Computed values for crystals of three elements: maximum atomic spin moment and degree of spin polarisation near the Fermi level

For 8 crystals of three elements I ran HSE06 calculations in the unnamed plane-wave code. The table shows the resulting maximum atomic spin moment and degree of spin polarisation near the Fermi level. The structures were relaxed beforehand with PBEsol, not with the method used for these values. The mean atomic mass in the table is taken from the formula and is not a calculation result.

```
crystal   structure  max. spin moment of an atom (μB)  mean atomic mass (u)  degree of spin polarisation (%)
MnPtGe     P6_3/mmc                             4.249                107.55                              2.6
Co2ReSi     Heusler                             1.765                 83.04                             80.1
Mn3Ge2Sn     P6/mmm                             3.181                 71.46                             17.9
Ti2Ta3N5      P-6m2                             0.605                 70.86                             71.9
Mn3CdGe2     P6/mmm                             3.529                 70.41                             50.3
MnGaNi     P6_3/mmc                             4.013                 61.12                             14.7
MnAlGe       P4/nmm                             3.368                 51.52                             32.9
Mn2ZnO6       P-31m                             2.618                 30.14                            100.0
```

The degree of spin polarisation near the Fermi level ranges from 2.6 % for MnPtGe up to 100.0 % for Mn2ZnO6. As a rough trend, the entries with a higher degree of spin polarisation near the Fermi level have a smaller maximum atomic spin moment. It doesn't hold for every pair. For Mn3CdGe2 I get a degree of spin polarisation near the Fermi level of 50.3 % and a maximum atomic spin moment of 3.529 μB, for Mn3Ge2Sn a degree of spin polarisation near the Fermi level of 17.9 % and a maximum atomic spin moment of 3.181 μB, so Mn3CdGe2 has the higher degree of spin polarisation near the Fermi level but its maximum atomic spin moment is larger. The 4 crystals that contain germanium have a mean degree of spin polarisation near the Fermi level of 25.9 %, the others one of 66.7 %.